Using the unnamed code with PBEsol, we calculated the distance to the site's neighbours and change in volume per atom of 6 point defects in crystals that contain cadmium. The results are tabulated here.

| crystal | crystal structure | defect | mean distance to neighbours (Å) | change in volume (%) |
|---|---|---|---|---|
| CdS | rock salt | 12.5% Sb | 2.7342 | 2.3 |
| Cd3As2 | P4_2/nmc | Te-doped, cell of 40 atoms | 2.9980 | 1.8 |
| ThCd2 | P6/mmm | 16.7% In | 2.9166 | 1.3 |
| CaCdC2O6 | R-3 | Lu-doped, cell of 40 atoms | 2.2251 | 1.2 |
| Mg2ZnCdO4 | P3m1 | N-doped, cell of 32 atoms | 2.0026 | -0.4 |
| CdSbO3 | R3 | Ga-doped, cell of 40 atoms | 2.0814 | -1.9 |

Across the set, distance to the site's neighbours spans 2.0026 Å (N-doped Mg2ZnCdO4) to 2.9980 Å (Te-doped Cd3As2). A larger distance to the site's neighbours mostly goes with a larger change in volume per atom, though not in every case. An exception is Te-doped Cd3As2, whose distance to the site's neighbours of 2.9980 Å exceeds that of CdS with 12.5% Sb (2.7342 Å), yet whose change in volume per atom (1.8 %) is smaller than that of CdS with 12.5% Sb (2.3 %).